**Computed formation energy and mean nearest-neighbour distance of crystals that contain zirconium**

The formation energy and mean nearest-neighbour distance shown in the table for 16 crystals that contain zirconium are not measured but computed, using PBEsol as implemented in GPAW 26.7.0.

```
crystal      structure  formation energy (eV/atom)  mean nearest-neighbour distance (Å)
ZrHf4O10          C2/m                       -3.51                                2.184
ZrHfTi6O16        Pmmm                       -3.17                                1.960
ZrHf4TiN4           Pm                       -1.57                                2.214
ZrRuP            P-62m                       -1.21                                2.527
ZrSiTe          P4/nmm                       -0.89                                2.769
Zr4SiGe7            Cm                       -0.71                                2.662
Zr6SiSnB           P-6                       -0.61                                2.690
ZrSnSe4            I-4                       -0.58                                2.537
Zr2TiTaSi4        Pmm2                       -0.56                                2.661
ZrTaSi4           Amm2                       -0.55                                2.544
ZrTi2VSi4         Pmmm                       -0.51                                2.602
Zr2NiPd         P4/mmm                       -0.48                                2.778
ZrWSi3Ge          Amm2                       -0.36                                2.698
ZrTaNbMo3C6         Pm                       -0.34                                2.172
ZrNbC2            P3m1                       -0.24                                2.144
ZrW4C5           P-6m2                       -0.20                                2.190
```

- ZrW4C5 stands out with a formation energy of -0.20 eV/atom, the highest in the table, while the formation energy of ZrHf4O10, at -3.51 eV/atom, is the lowest.
- For this set of crystals, the formation energy and the mean nearest-neighbour distance vary largely independently of one another.
- Averaged over the 3 crystals that contain hafnium, the formation energy comes to -2.75 eV/atom. The remaining crystals give a mean of -0.56 eV/atom.